Crystals of space group Immm: bulk modulus and Poisson's ratio

For 11 crystals of space group Immm, the bulk modulus and Poisson's ratio were obtained from PET-OMat-S calculations carried out with UPET 0.3.1, and the results are collected in the following table.

\begin{tabular}{lrr}
\hline
crystal & bulk modulus (GPa) & Poisson's ratio \\
\hline
Co2Ir & 100.3 & 0.05 \\
NbW3Si8 & 204.5 & 0.20 \\
Hf2NbC3 & 246.8 & 0.21 \\
Mg6SiSn2 & 44.6 & 0.22 \\
Mg3Te2Se & 49.5 & 0.22 \\
Na5Br2Cl3 & 21.8 & 0.25 \\
KNa2Cl3 & 19.7 & 0.26 \\
Nb3CN2 & 277.5 & 0.28 \\
V2MoSnO8 & 208.0 & 0.30 \\
VPt2 & 233.0 & 0.30 \\
Lu2WMoO8 & 177.9 & 0.31 \\
\hline
\end{tabular}

The bulk modulus ranges from 19.7 GPa for KNa2Cl3 to 277.5 GPa for Nb3CN2. The Poisson's ratio and the bulk modulus show no evident connection across these crystals. The 3 crystals that contain niobium have a mean bulk modulus of 242.9 GPa, compared with 106.8 GPa for the others.